## Crystals of space group Pm-3m: calculated band gap and effective hole mass

Using FLEUR MaX-R8.1 at the PBEsol level, we have calculated the band gap and effective hole mass of 7 crystals of space group Pm-3m. The results are collected in the table below. The mean atomic mass is not a calculated quantity but follows directly from the chemical formula.

| crystal | band gap (eV) | hole mass (mₑ) | mean atomic mass (u) |
|---|---|---|---|
| K4BrF3 | 5.0 | 1.8 | 36.7 |
| Na4H3F | 3.7 | 1.4 | 14.2 |
| Na3LiBr4 | 4.2 | 0.9 | 49.4 |
| Ba3GeO4 | 1.5 | 0.9 | 68.6 |
| CaZn3O4 | 0.7 | 0.8 | 37.5 |
| Cs3RbH4 | 1.6 | 0.6 | 61.0 |
| Li3AgCl4 | 1.5 | 0.5 | 33.8 |

On the whole, the data show a positive tendency, with a larger effective hole mass mostly found alongside a larger band gap. One exception is Cs3RbH4 relative to Ba3GeO4. The band gap is 1.6 eV for Cs3RbH4 and 1.5 eV for Ba3GeO4, but the effective hole mass of Cs3RbH4, 0.6 mₑ, is smaller than the 0.9 mₑ of Ba3GeO4. Values of the band gap range from 0.7 eV for CaZn3O4 to 5.0 eV for K4BrF3.